This entry lists 8 crystals of space group C2/m that contain germanium together with their longitudinal speed of sound, Young's modulus and density, which I obtained from LDA calculations in CP2K.

```
crystal      longitudinal speed of sound (km/s)  Young's modulus (GPa)  density (g/cm³)
Ca6Ge2SO                                  5.233                   61.5            3.088
Si3Ge                                     7.378                  155.7            3.246
Ti2SiGe                                   6.295                  162.6            5.615
GeSn2Se4                                  3.551                   49.9            6.000
Ge7TeSe6                                  4.742                  123.9            6.082
GeSn2Te2Se2                               3.401                   43.8            6.372
GeSn2Te4                                  3.074                   42.5            6.517
Ge3SnTe4                                  4.034                   96.1            6.575
```

There is a tendency for the density to be lower in crystals whose longitudinal speed of sound is higher, but it does not hold for every pair. Ge3SnTe4 does not fit this: its longitudinal speed of sound is higher than that of GeSn2Te2Se2 (4.034 km/s against 3.401 km/s), yet its density is higher (6.575 g/cm³ against 6.372 g/cm³).

The highest density here belongs to Ge3SnTe4, at 6.575 g/cm³. At the other end is Ca6Ge2SO, with 3.088 g/cm³. Mean density: 6.386 g/cm³ over the 4 crystals that contain tellurium, 4.487 g/cm³ over the rest.